Below are the ionisation energy, layer spacing, band gap and electron affinity of 10 sheets that contain aluminium. All values come from rev-vdW-DF2 calculations run in VASP.

```
crystal         form  ionisation energy (eV)  layer spacing (Å)  band gap (eV)  electron affinity (eV)
AlSe        3 layers                     5.2             5.5063          1.375                   3.777
AlTlBr4     2 layers                     6.7             5.6797          2.590                   4.063
Al2InTlBr8  2 layers                     6.4             5.7278          2.294                   4.073
AlCl3       2 layers                     8.0             5.8327          5.272                   2.680
ScAlCl6     2 layers                     8.1             5.8512          3.753                   4.377
AlHO2       5 layers                     5.8             6.0186          4.127                   1.647
AlPN2       2 layers                     6.0             6.6307          1.516                   4.435
AlClO       2 layers                     8.0             7.8149          5.724                   2.272
AlIn2Se3    2 layers                     5.9             8.3335          1.335                   4.517
Mg2Al2Se5   2 layers                     5.1            16.0384          1.215                   3.905
```

The band gap is largest for AlClO (5.724 eV) and smallest for Mg2Al2Se5 (1.215 eV). The band gap and the ionisation energy tend to rise together: a larger band gap usually goes with a higher ionisation energy. AlHO2 and Al2InTlBr8 go against this tendency. The band gap of AlHO2 is larger (4.127 eV against 2.294 eV), yet its ionisation energy is lower: 5.8 eV against 6.4 eV.